**Calculated longitudinal speed of sound, bulk modulus and maximum zone-centre phonon frequency without LO shift for crystals that contain lead**

The table gives calculated longitudinal speed of sound, bulk modulus and maximum zone-centre phonon frequency without LO shift for 14 crystals that contain lead. The calculations were done in MACE at the MACE-MPA-0 level.

```
crystal,structure,longitudinal speed of sound (km/s),bulk modulus (GPa),"max. phonon at Γ, no LO shift (cm⁻¹)"
Si6PbC7,R3m,8.960,207.59,842
HfTiPb2O6,Fm-3m,5.019,173.42,787
Ba2Hf3PbO9,P4/mmm,5.745,165.53,737
HfRuPb2O6,Fm-3m,5.070,165.01,756
NbGaPb2O6,P4/mmm,5.526,160.30,672
Ta4SnPbC4,P3m1,3.716,119.92,563
LiInPb2O6,P-31m,4.906,117.13,550
CaPt3PbO8,R3m,4.117,106.85,528
ZrSiPb2O6,Amm2,4.148,80.63,857
Pb2SO,R-3m,3.092,70.20,265
MgPbSe2,R-3m,3.714,51.92,213
Pb2TeS,P4/mmm,3.032,41.05,88
BaPbO2,R-3m,2.805,38.70,487
NaLi2Pb,Heusler,3.463,28.74,274
```

The highest maximum zone-centre phonon frequency without LO shift we found belongs to ZrSiPb2O6, at 857 cm⁻¹. The lowest belongs to Pb2TeS, at 88 cm⁻¹. Most of the time, the crystals whose maximum zone-centre phonon frequency without LO shift is higher are also the ones whose longitudinal speed of sound is higher. One case that goes against this is ZrSiPb2O6 compared with Ba2Hf3PbO9. With a maximum zone-centre phonon frequency without LO shift of 857 cm⁻¹ against 737 cm⁻¹, ZrSiPb2O6 has the higher maximum zone-centre phonon frequency without LO shift, but its longitudinal speed of sound of 4.148 km/s is lower than the 5.745 km/s of Ba2Hf3PbO9. Although Si6PbC7 and ZrSiPb2O6 are very close in maximum zone-centre phonon frequency without LO shift, at 842 cm⁻¹ and 857 cm⁻¹, their longitudinal speeds of sound of 8.960 km/s and 4.148 km/s are far apart. Whether all of these crystals can be made is not something these calculations answer, and a few exist only on paper.